r2SCAN calculations in the unnamed plane-wave code gave the maximum atomic spin moment, mean nearest-neighbour distance and electron affinity listed here for 7 single layers that contain oxygen.

```
crystal    max. spin moment of an atom (μB)  mean nearest-neighbour distance (Å)  electron affinity (eV)
CoNiO4                                 0.88                               1.8563                    7.91
VClO                                   1.53                               2.1000                    5.56
CrOF                                   2.43                               1.9513                    4.93
CrClO                                  2.45                               2.0938                    4.83
Cr2BrClO2                              2.45                               2.1177                    4.71
CrBrO                                  2.45                               2.1426                    4.62
CrIO                                   2.48                               2.2180                    4.40
```

Crystals with a larger maximum atomic spin moment mostly have a smaller electron affinity. At the extremes of maximum atomic spin moment stand CrIO with 2.48 μB and CoNiO4 with 0.88 μB.